The following table collects minimum direct gap, ionisation energy, surface energy and electron affinity for 17 films with (010) faces. These are calculated values, obtained with PBE using GPAW 26.7.0.

```
crystal           crystal structure    film  minimum direct gap (eV)  ionisation energy (eV)  surface energy (J/m²)  electron affinity (eV)
Mg3CdO4(010)                     Cm   6.7 Å                     2.08                     5.7                   1.08                   3.588
CaV2O6(010)                    C2/m   3.7 Å                     2.60                     7.2                   0.34                   4.659
Bi3SbTe5Se(010)                  Cm   4.3 Å                     1.49                     5.0                   0.17                   3.509
Ga2Se3(010)                      Cc  18.0 Å                     1.21                     5.4                   0.30                   4.235
CsGeBr2Cl(010)                   Cm   8.0 Å                     3.02                     6.0                   0.06                   2.977
YTaO4(010)                     C2/c  16.6 Å                     3.58                     7.1                   1.28                   3.539
Ag2GeS3(010)                 Cmc2_1   3.5 Å                     1.44                     5.4                   0.17                   3.981
Ga3SbAs2(010)                  Imm2  18.8 Å                     0.38                     4.6                   0.57                   4.208
Ti2SiTe6(010)                  C2/m   3.6 Å                     0.49                     5.2                   0.17                   4.719
InCuTe2(010)                   C2/m   4.1 Å                     1.73                     5.3                   0.07                   3.731
GaAlSb2(010)                 Pmc2_1   7.6 Å                     0.84                     4.7                   0.46                   4.001
AlGa2SbAs2(010)                  Cm   6.3 Å                     0.67                     5.0                   0.58                   4.729
SiGeO4(010)                    Cmmm  12.4 Å                     2.10                     7.8                   0.89                   5.701
Zn2Hg3Te4Se(010)                 Cm   6.7 Å                     1.04                     5.1                   0.17                   4.112
Ga5SbAs4(010)                    Cm   8.3 Å                     1.08                     4.9                   0.51                   3.806
Sb4Te3Se3(010)                 C2/m   6.2 Å                     0.22                     4.8                   0.33                   4.609
TaNbO5(010)                  P2_1/m   5.8 Å                     2.50                     6.2                   0.62                   3.863
```

The surface energy ranges from 0.06 J/m² for CsGeBr2Cl(010) to 1.28 J/m² for YTaO4(010). In this table the surface energy and the ionisation energy show no clear relation to each other. The mean surface energy is 0.84 J/m² for the 5 crystals that contain oxygen, and 0.30 J/m² for those that do not.